The table below gives the Fermi velocities of 11 crystals that contain aluminium, which I calculated with SCAN in GPAW 26.7.0. Structural relaxation was done separately, with PBE, before these runs. The mean atomic mass is not a calculated result but follows directly from the formula.

| crystal | mean atomic mass (u) | mean Fermi velocity (×10⁵ m/s) |
|---|---|---|
| TiAl (R-3m) | 37.4 | 2.927 |
| ZnCrAlFe (P4mm) | 50.1 | 3.761 |
| VAl (P4/mmm) | 39.0 | 3.966 |
| AlIn (P4/mmm) | 70.9 | 15.193 |
| AlCo (CsCl type) | 43.0 | 3.017 |
| TiAl (CsCl type) | 37.4 | 3.174 |
| Al2Sn (CdI2 type) | 57.6 | 14.088 |
| Al2In (CdI2 type) | 56.3 | 14.213 |
| TiAl2Ag (Heusler) | 52.4 | 4.439 |
| AlCuO2 (P3m1) | 30.6 | 1.165 |
| Al3Cu (P4/mmm) | 36.1 | 11.322 |

The Fermi velocity is highest for AlIn and lowest for AlCuO2. As a rule, a higher mean atomic mass goes with a higher Fermi velocity in this table, with some exceptions.

AlCo goes against this. Its mean atomic mass is higher than that of Al3Cu (43.0 u against 36.1 u), yet its Fermi velocity is lower (3.017 ×10⁵ m/s against 11.322 ×10⁵ m/s). Mean Fermi velocity: 3.513 ×10⁵ m/s for the 3 crystals that contain titanium, 8.341 ×10⁵ m/s for the rest.